Below are 6 crystals of space group P6_3mc that contain carbon with their formation energy and lattice parameter a, calculated with WC using SIESTA 5.4.2.

| crystal | formation energy (eV/atom) | a (Å) |
|---|---|---|
| TiAlWC | −0.5374 | 3.00 |
| ZrAlWC | −0.4478 | 3.13 |
| NbAlWC | −0.3378 | 3.05 |
| SiC | −0.2585 | 3.09 |
| TiSiC2 | −0.1130 | 3.19 |
| ZrSiC2 | −0.0147 | 3.30 |

The formation energy mostly goes up with the lattice parameter a. ZrAlWC and NbAlWC run the other way. The lattice parameter a of ZrAlWC, at 3.13 Å, is larger than the 3.05 Å of NbAlWC, yet the formation energy of ZrAlWC is lower, at −0.4478 eV/atom against −0.3378 eV/atom. The mean lattice parameter a is 3.19 Å among the 3 crystals that contain silicon and 3.06 Å among the others.